# Computed band gaps across crystals of space group Amm2

For 11 crystals of space group Amm2, the band gaps were calculated with PBE+D3, using Quantum ESPRESSO, and the results are collected in the table. Lattice and atomic positions were taken from an earlier relaxation carried out with PBEsol. Mean atomic masses were worked out from the formulas and do not depend on the method of calculation.

```
crystal    mean atomic mass (u)  band gap (eV)
GeSn4C3                   72.94            0.0
CdPbTeSe                 131.55            0.0
CdHgTeSe                 129.89            0.0
InAgSn                   113.80            0.0
Si3PbC4                   42.44            0.7
Zn4Te3Se                  90.41            0.8
Si3SnC4                   31.38            0.9
Zn4Te2SeS                 78.47            1.0
Si3GeC4                   25.62            1.4
Zn4SeS3                   54.58            1.8
BaSrO4                    48.16            2.4
```

The band gap decreases step by step in the series Si3GeC4 1.4 eV, Si3SnC4 0.9 eV, Si3PbC4 0.7 eV, in which one element descends through its group. Crystals with a larger band gap tend to have a lower mean atomic mass. Zn4Te2SeS and Si3PbC4 go against this tendency: Zn4Te2SeS has the larger band gap (1.0 eV against 0.7 eV), yet its mean atomic mass is higher, 78.47 u against 42.44 u. For the 3 crystals that contain tin, the band gap averages 0.3 eV. The others average 1.0 eV.

Measured band gaps are usually larger than those calculated with PBE+D3. Calculations of this kind do not show whether all of these crystals can be made, and some of them exist only on paper.